### Point defects in crystals that contain hafnium and their distance to the site's neighbours, density of states near the Fermi level and change in volume per atom

We calculate the distance to the site's neighbours, density of states near the Fermi level and change in volume per atom of 7 point defects in crystals that contain hafnium with LDA in SIESTA 5.4.2, and the following table reports the results.

```
crystal	crystal structure	defect	mean distance to neighbours (Å)	DOS within 0.4 eV of the Fermi level (states/eV per atom)	change in volume (%)
HfTaW2Se8	P-6m2	12.5% P	2.613	0.387	-2.7
HfTi5N6	P2/m	20% W	2.131	0.379	1.2
Hf3Te2	I4/mmm	25% S	2.630	0.543	-4.0
ZrHfMo4	F-43m	6.25% Cr	2.576	0.612	-1.2
Hf2Ti3N5	Immm	10% Se	2.445	0.378	7.2
Hf2TlC	P6_3/mmc	12.5% S	2.392	0.302	1.7
HfNbS4	P-3m1	Ta-doped, cell of 24 atoms	2.456	0.336	-0.1
```

Hf3Te2 with 25% S shows the largest distance to the site's neighbours in the table (2.630 Å), while HfTi5N6 with 20% W shows the smallest (2.131 Å). The table shows a general tendency for the change in volume per atom to drop as the distance to the site's neighbours grows. One exception concerns Hf2Ti3N5 with 10% Se and HfTi5N6 with 20% W: Hf2Ti3N5 with 10% Se has the larger distance to the site's neighbours, 2.445 Å compared with 2.131 Å, but its change in volume per atom, 7.2 %, is larger than the 1.2 % of HfTi5N6 with 20% W. The distance to the site's neighbours hardly separates Hf2Ti3N5 with 10% Se from Ta-doped HfNbS4 (2.445 Å against 2.456 Å), but the change in volume per atom does: 7.2 % for Hf2Ti3N5 with 10% Se, -0.1 % for Ta-doped HfNbS4.